**Lattice parameter b and band gap across a set of crystals of space group P2/m**

This table collects calculated values for 10 crystals of space group P2/m. The properties shown are lattice parameter b and band gap, and every value comes from PBEsol calculations in ABINIT.

```
crystal      b (Å)  band gap (eV)
TiMo5       4.4131           0.00
TaMo5       4.4493           0.00
FeRuS4      3.4524           0.73
CaY2Te2Se2  4.2384           0.81
ScGaN2      3.0904           1.22
Sc3GaIn2N6  3.1961           1.32
ScAlGa2N4   3.0292           1.33
ScInCu2O4   3.2551           1.37
ScInN2      3.2399           1.55
ScAlGaInN4  3.0981           1.83
```

Taking the mean band gap over the 6 crystals that contain scandium gives 1.44 eV. For the remaining crystals, the mean is 0.39 eV. There is a tendency in the table: where the band gap is larger, the lattice parameter b is usually smaller. It is a tendency, not a strict law, so some crystals may not follow it. One exception is given by ScInCu2O4 and ScGaN2, with values of band gap of 1.37 eV and 1.22 eV and values of lattice parameter b of 3.2551 Å and 3.0904 Å. Here the crystal with the larger band gap, ScInCu2O4, has the larger lattice parameter b. With PBEsol, calculated band gaps are usually somewhat smaller than measured ones.